**Table of bulk modulus, shear modulus and density for crystals of three elements**

This entry gives the calculated bulk modulus, shear modulus and density for 18 crystals of three elements, obtained with PET-OMAD-S in UPET.

```
crystal    structure  bulk modulus (GPa)  shear modulus (GPa)  density (g/cm³)
Al6Sb5As          Pm                  53                   29              4.2
Pb3SeS2         Cmmm                  52                   24              7.9
ZnSiSb2         P3m1                  52                   19              5.1
Si3Ge4Sn       P-43m                  67                   34              4.5
HfMoN           P3m1                 229                   92             12.0
TaNbTe8         P422                  35                   26              7.5
GaAlAs2       P4/mmm                  78                   27              5.6
Si3Ge5Sn2        R3m                  62                   31              4.7
Nb3BC         Pmc2_1                 243                  155              8.4
LiNbO3          Cmcm                  73                   26              3.6
In2Bi3Sb       P-6m2                  43                    6              8.8
TiTaN           P31m                 225                  122             10.8
Nb6SnPb         Pm-3                 152                   45              9.9
CaZn2Ge2      P4/nmm                  67                   18              5.6
AlB3P4          P3m1                 128                   85              2.8
In4AsP3           Cc                  61                   29              5.0
AlBP2          P-4m2                 111                   61              2.6
GaBN2          P-4m2                 257                  169              5.4
```

Of all entries, HfMoN has the highest density (12.0 g/cm³) and AlBP2 the lowest density (2.6 g/cm³). The density and the bulk modulus show no clear relation in this table. The mean density is 9.4 g/cm³ for the 3 crystals that contain nitrogen and 5.7 g/cm³ for all other entries.